Below are the formation energy and volume per atom of 10 crystals that contain cobalt, all calculated in VASP 6.6.1 at the optB88-vdW level.

```
crystal	structure	formation energy (eV/atom)	volume per atom (Å³)
FeCo	R-3m	0.07	11.23
FeCo	Amm2	0.01	11.29
MnGaFeCo	F-43m	-0.14	11.49
Co2NiSi6	Immm	-0.36	13.02
LaCo2B2	I4/mmm	-0.52	13.25
Ta4CoP	P4/mcc	-0.44	15.70
Nb4CoP	P4/mcc	-0.42	15.88
In3CoNi2	Cmmm	-0.10	17.48
KAl9Co2	P6/mmm	-0.37	17.71
Hf4CoP	P4/mcc	-0.63	17.89
```

In most pairs of crystals, the one with the larger volume per atom has the lower formation energy. Compare In3CoNi2 and LaCo2B2: the volume per atom is 17.48 Å³ against 13.25 Å³, so larger for In3CoNi2, but the formation energy of In3CoNi2, -0.10 eV/atom, is higher than the -0.52 eV/atom of LaCo2B2.

KAl9Co2 and Ta4CoP likewise run against the trend, since the volume per atom of KAl9Co2 is larger, 17.71 Å³ compared with 15.70 Å³, while its formation energy is higher, -0.37 eV/atom compared with -0.44 eV/atom. The 3 crystals that contain iron average -0.02 eV/atom in formation energy, the others -0.41 eV/atom.